Calculations with PBE, performed in VASP, provide the densities of the 12 crystals that contain oxygen tabulated below. The mean atomic mass in the table is not a calculated result but follows directly from the chemical formula.

| crystal | structure | density (g/cm³) | mean atomic mass (u) |
|---|---|---|---|
| TaHO2 | P6_3/mmc | 9.52 | 53.49 |
| TaBiO4 | Cmcm | 8.61 | 75.65 |
| Sn3O | Fm-3m | 7.23 | 93.03 |
| Sn3O2 | R-3m | 6.89 | 77.63 |
| PrScO | P6/mmm | 5.56 | 67.29 |
| Ge2TeO3 | P-4m2 | 5.45 | 53.48 |
| Cd2SO | P-4m2 | 5.35 | 68.22 |
| MnO | WC type | 5.29 | 35.47 |
| Mg2CdO3 | C2/m | 5.26 | 34.84 |
| ZnO | I-43m | 4.36 | 40.69 |
| Mg5ZnO6 | C2 | 4.05 | 23.57 |
| BO | Fmm2 | 2.54 | 13.40 |

The highest density in the table belongs to TaHO2 (9.52 g/cm³), whereas the lowest density is found for BO (2.54 g/cm³). The data suggest that mean atomic mass and density are linked, in the sense that a higher density is mostly found together with a higher mean atomic mass. A counterexample is provided by Sn3O2 and TaHO2. The former has the higher mean atomic mass, 77.63 u as opposed to 53.49 u, but the lower density, 6.89 g/cm³ as opposed to 9.52 g/cm³. The lower density of Sn3O2, despite its heavier atoms, is explained by the space they occupy. The volume per atom is 18.71 Å³, compared with 9.33 Å³ for TaHO2, and this more than offsets the difference in mass. With a mean atomic mass of 53.49 u, TaHO2 is nearly matched by Ge2TeO3 (53.48 u) in this respect, yet the density differs markedly, being 9.52 g/cm³ for TaHO2 and 5.45 g/cm³ for Ge2TeO3.